This data set holds 6 films that contain indium with their surface energy and mean nearest-neighbour distance, all calculated with PBE+D3(BJ) using SIESTA 5.4.2.

```
crystal          crystal structure   film  surface energy (J/m²)  mean nearest-neighbour distance (Å)
GaInO3(0001)                   R-3  9.4 Å                    1.4                                2.014
InP(110)               zinc blende  6.2 Å                    0.9                                2.564
In2CuPS2(100)                I-4m2  6.0 Å                    0.8                                2.413
In2AsP(11-20)                  R3m  8.6 Å                    0.7                                2.587
GaInSb2(11-20)                P3m1  6.7 Å                    0.5                                2.730
AlInBiSb(11-20)                R3m  4.6 Å                    0.5                                2.739
```

In most pairs of crystals, the one with the larger mean nearest-neighbour distance had the lower surface energy. Not every pair followed it. InP(110) had a larger mean nearest-neighbour distance than In2CuPS2(100) (2.564 Å against 2.413 Å), but a surface energy of 0.9 J/m², which was higher than the 0.8 J/m² of In2CuPS2(100).